**Electron affinity, ionisation energy and minimum direct gap of films with (010) faces**

Here are the electron affinity, ionisation energy and minimum direct gap I got for 12 films with (010) faces. All values were calculated in SIESTA 5.4.2 with PBE+D3. The crystal structures had been relaxed with PBE before these calculations.

```
crystal           crystal structure    film  electron affinity (eV)  ionisation energy (eV)  minimum direct gap (eV)
Cs2BrCl(010)                   C2/m  10.2 Å                   0.803                    4.98                    4.180
Mg4CdO5(010)                   Immm   6.6 Å                   2.678                    4.86                    2.229
Ca2PbO4(010)                   Pbam  14.9 Å                   3.407                    4.91                    1.679
GaAlN2(010)                      Cm   6.3 Å                   3.504                    5.77                    2.269
ZnCdHgS3(010)                    Cm   4.1 Å                   3.524                    5.77                    2.244
Zn2Cd3TeSe4(010)                 Cm   6.5 Å                   3.721                    5.49                    1.771
GaAlP2(010)                  Pmc2_1  20.2 Å                   3.955                    5.33                    1.664
Cd3TeSeS(010)                  Imm2   8.8 Å                   4.097                    5.43                    1.333
AlInO3(010)                      Cc   6.1 Å                   4.349                    6.37                    2.043
AlGaInAs3(010)                   Cm   6.2 Å                   4.553                    5.05                    0.919
Au2S3(010)                     Fdd2  10.8 Å                   4.906                    5.12                    0.248
Al2AsP(010)                      Cm   6.0 Å                   4.946                    5.27                    0.323
```

There was a general tendency for a larger minimum direct gap to go with a smaller electron affinity. This did not hold for GaAlN2(010) compared with Mg4CdO5(010). With a larger minimum direct gap of 2.269 eV against 2.229 eV, GaAlN2(010) still had a larger electron affinity, 3.504 eV against 2.678 eV. The comparison of ZnCdHgS3(010) with Ca2PbO4(010) was one more case that did not follow the trend. The minimum direct gap was larger for ZnCdHgS3(010), at 2.244 eV compared with 1.679 eV for Ca2PbO4(010), yet the electron affinity of ZnCdHgS3(010) was larger, at 3.524 eV compared with 3.407 eV. The smallest electron affinity belonged to Cs2BrCl(010) (0.803 eV) and the largest electron affinity to Al2AsP(010) (4.946 eV).